Here are calculated values for 13 films that contain aluminium, covering density of states near the Fermi level and work function, obtained with PBEsol using GPAW 26.7.0. Before these calculations, all structures had been relaxed with PBE.

| crystal | crystal structure | film | DOS within 0.2 eV of the Fermi level (states/eV per atom) | work function (eV) |
|---|---|---|---|---|
| CaAl2Ge2(10-11) | P-3m1 | 13.0 Å | 0.07 | 4.23 |
| AlCo2Si2(0001) | P-3m1 | 18.5 Å | 0.28 | 4.96 |
| AlCu(11-20) | WC type | 9.8 Å | 0.30 | 4.12 |
| Al2PtRh(110) | P4/mmm | 8.8 Å | 0.33 | 4.84 |
| AlAu4(311) | – | 12 Å, Al at the surface | 0.34 | 4.70 |
| Al3Cu2(10-11) | P-3m1 | 8.8 Å | 0.38 | 4.27 |
| ZnAl4Cu(100) | I422 | 9.3 Å | 0.40 | 4.21 |
| AlCo(110) | CsCl type | 16.1 Å | 0.50 | 4.95 |
| LiYAlSi2(100) | Imm2 | 6.0 Å | 0.53 | 3.89 |
| TaAl(010) | Cmmm | 19.0 Å | 0.55 | 4.19 |
| AlGa2Co3(110) | – | 12 Å, Al at the surface | 0.60 | 4.94 |
| Al2CoRu(110) | Heusler | 8.3 Å | 0.91 | 4.84 |
| TaAl3(100) | I4/mmm | 3.9 Å | 1.01 | 4.32 |

There is no obvious connection between the work function and the density of states near the Fermi level across these crystals. For the 4 crystals that contain cobalt, the mean work function is 4.92 eV. The rest of the table averages 4.31 eV.